The table below lists the density of states near the Fermi level and maximum atomic spin moment of 8 point defects in crystals that contain nickel, all calculated at the PBEsol level with Quantum ESPRESSO 7.5.

| crystal | crystal structure | defect | DOS within 0.4 eV of the Fermi level (states/eV per atom) | max. spin moment of an atom (μB) |
|---|---|---|---|---|
| CaNi2 | cubic Laves | 25% Mn | 0.7 | 3.209 |
| CoNi4Ru3 | P2/m | Pt-doped, cell of 32 atoms | 1.4 | 1.847 |
| Co3Ni4Cu | P3m1 | 6.25% Pd | 1.1 | 1.815 |
| CoNiSi | half-Heusler | Mn-doped, cell of 24 atoms | 1.2 | 1.155 |
| Li2CoNiO4 | Imma | Si-doped, cell of 32 atoms | 0.2 | 0.968 |
| NiPt | P4/mmm | Pt-on-Ni antisite, cell of 32 atoms | 1.4 | 0.798 |
| Al4Co2NiIr | Pmm2 | Co-on-Ni antisite, cell of 32 atoms | 0.5 | 0.322 |
| Ti2Ni | antifluorite | Pt-doped, cell of 24 atoms | 1.5 | 0.004 |

Within this table, the density of states near the Fermi level and the maximum atomic spin moment show no clear relation to one another. No crystal in the table exceeds CaNi2 with 25% Mn in maximum atomic spin moment (3.209 μB), and none falls below Pt-doped Ti2Ni (0.004 μB).